Minimum direct gaps of crystals that contain oxygen

We calculated the minimum direct gaps of 9 crystals that contain oxygen with r2SCAN+rVV10, using VASP, and list them in the table. The geometries were taken from an earlier relaxation with PBEsol, a method different from the one used here. The mean atomic mass in the table is not a result of the calculations but follows directly from the formula.

| crystal | minimum direct gap (eV) | mean atomic mass (u) |
|---|---|---|
| HfO2 (rutile) | 4.473 | 70.16 |
| Cs2TaNbO6 (P4/mmm) | 1.723 | 63.57 |
| ZrHf2TiO8 (P-4m2) | 2.760 | 52.01 |
| CaLa2TiO6 (P2_1/c) | 3.785 | 46.18 |
| TiSnO3 (R-3) | 1.631 | 42.91 |
| RbNaO (P4/nmm) | 1.411 | 41.49 |
| Na2TeH2O (Pm) | 1.868 | 31.93 |
| LaSc3B4O12 (R32) | 5.060 | 25.45 |
| NaLiV2O6 (C2/c) | 3.469 | 22.78 |

The mean atomic mass does not follow the minimum direct gap in any clear way here. The largest minimum direct gap belongs to LaSc3B4O12 (5.060 eV) and the smallest to RbNaO (1.411 eV).